Using the unnamed code at the PBEsol level, we have calculated the minimum direct gap and surface energy of 11 films that contain oxygen. The results are collected in the table below.

| crystal | crystal structure | film | minimum direct gap (eV) | surface energy (J/m²) |
|---|---|---|---|---|
| Mg4ZnO5(100) | C2/m | 17.2 Å | 0.3 | 3.09 |
| MgZn4O5(100) | I-4 | 7.2 Å | 1.4 | 1.76 |
| TaGaO4(010) | P2/c | 11.2 Å | 3.2 | 1.36 |
| NaTaO3(11-20) | R3c | 8.2 Å | 2.9 | 1.31 |
| KLaHf2O6(100) | I-42m | 8.5 Å | 3.7 | 1.20 |
| ZrO2(101) | P4_2/nmc | 14.7 Å | 3.8 | 1.17 |
| HfSiO4(010) | Cmmm | 6.5 Å | 2.0 | 1.05 |
| ThTi2O6(010) | C2/m | 5.7 Å | 2.9 | 1.04 |
| ZnMoO4(001) | P2/c | 7.3 Å | 2.4 | 0.96 |
| InAgO2(11-20) | R-3m | 9.8 Å | 0.4 | 0.94 |
| Nb2O5(010) | Pmmn | 12.9 Å | 2.3 | 0.72 |

For the crystals listed, knowledge of the surface energy gives little indication of the minimum direct gap. A mean minimum direct gap of 1.4 eV is obtained for the 3 crystals that contain zinc, as opposed to 2.6 eV for the rest of the set. Values of the minimum direct gap range from 0.3 eV for Mg4ZnO5(100) to 3.8 eV for ZrO2(101).